### Calculated maximum gap near the Fermi level, distance to the site's neighbours and change in volume per atom for point defects in crystals that contain silicon

The table below covers 14 point defects in crystals that contain silicon. The maximum gap near the Fermi level, distance to the site's neighbours and change in volume per atom in it were calculated with PBE, using GPAW.

| crystal | crystal structure | defect | max. gap near the Fermi level (eV) | mean distance to neighbours (Å) | change in volume (%) |
|---|---|---|---|---|---|
| Si2Ge | C2/m | As-doped, cell of 24 atoms | 0.209 | 2.47 | −0.194 |
| Si | diamond | 1.85% C | 0.317 | 2.04 | −2.182 |
| SiGe | Pm | Ga-doped, cell of 24 atoms | 0.331 | 2.44 | 0.996 |
| Si5Ge | P-3m1 | Bi-doped, cell of 36 atoms | 0.479 | 2.66 | 1.584 |
| Si4Ge | R-3m | B-doped, cell of 30 atoms | 0.488 | 2.09 | −3.030 |
| VCoSi | half-Heusler | 25% Ti | 0.491 | 2.42 | 1.990 |
| TiPtSi | half-Heusler | Au-doped, cell of 24 atoms | 0.897 | 2.61 | 0.818 |
| Si4GeC5 | P3m1 | Ga-doped, cell of 40 atoms | 1.308 | 2.02 | 0.289 |
| Si5SnC6 | P3m1 | In-doped, cell of 36 atoms | 1.321 | 2.19 | 2.279 |
| SiC | P6_3mc | In-doped, cell of 32 atoms | 1.679 | 2.13 | 3.082 |
| Si2GeC3 | P3m1 | 6.25% Al | 1.943 | 2.00 | 0.689 |
| Si5GeN8 | Pm | C-doped, cell of 42 atoms | 2.714 | 1.84 | 0.837 |
| Si3Ge3N8 | Cc | In-doped, cell of 28 atoms | 2.821 | 2.06 | 2.987 |
| SiO2 | rutile | 6.25% N | 3.790 | 1.82 | 0.794 |

There's a tendency here in the other direction. Where the distance to the site's neighbours is larger, the maximum gap near the Fermi level is usually smaller. Against the trend, Au-doped TiPtSi has a larger distance to the site's neighbours than Si with 1.85% C, 2.61 Å against 2.04 Å, and a maximum gap near the Fermi level that is larger, 0.897 eV against 0.317 eV. The distance to the site's neighbours spans from 1.82 Å for SiO2 with 6.25% N up to 2.66 Å for Bi-doped Si5Ge.